The following table gives 10 films that contain sodium together with their electron affinity, minimum direct gap and ionisation energy, as obtained from HSEsol calculations run in VASP 6.6.1. Before these calculations, the structures had been relaxed with another method, PBE.

| crystal | crystal structure | film | electron affinity (eV) | minimum direct gap (eV) | ionisation energy (eV) |
|---|---|---|---|---|---|
| CsNaF2(11-20) | R-3m | 3.8 Å | 0.899 | 6.31 | 7.208 |
| NaYbS2(11-20) | R-3m | 7.8 Å | 2.283 | 3.55 | 5.819 |
| NaLaO2(110) | I4_1/amd | 6.8 Å | 1.477 | 3.22 | 4.631 |
| Na4MgTe2Cl2(100) | I4/mmm | 11.8 Å | 2.710 | 2.60 | 4.838 |
| NaCuO2(010) | C2/m | 8.3 Å | 3.416 | 1.53 | 4.860 |
| NaAgO(110) | half-Heusler | 6.0 Å | 3.158 | 1.38 | 4.540 |
| NaAuTe(11-20) | P6_3/mmc | 4.7 Å | 2.906 | 1.20 | 4.109 |
| Na2MgZnSb2(100) | – | 9 Å, Mg at the surface | 2.982 | 0.87 | 3.857 |
| Na2ZnSnSb2(100) | – | 9 Å, Sn at the surface | 3.283 | 0.86 | 4.056 |
| Na2ZnHgSb2(100) | – | 9 Å, Hg at the surface | 3.468 | 0.23 | 3.697 |

If you sort the table by electron affinity, you will find that a larger electron affinity generally means a smaller minimum direct gap. One exception is worth pointing out: NaCuO2(010) has a larger electron affinity than Na2MgZnSb2(100) (3.416 eV against 2.982 eV), but its minimum direct gap is larger, 1.53 eV compared with 0.87 eV.

Taking the mean electron affinity of the 3 crystals that contain zinc gives 3.244 eV, and the same mean for all the others gives 2.407 eV. Na2ZnHgSb2(100) stands out with the largest electron affinity in the table (3.468 eV), while the smallest electron affinity belongs to CsNaF2(11-20) (0.899 eV).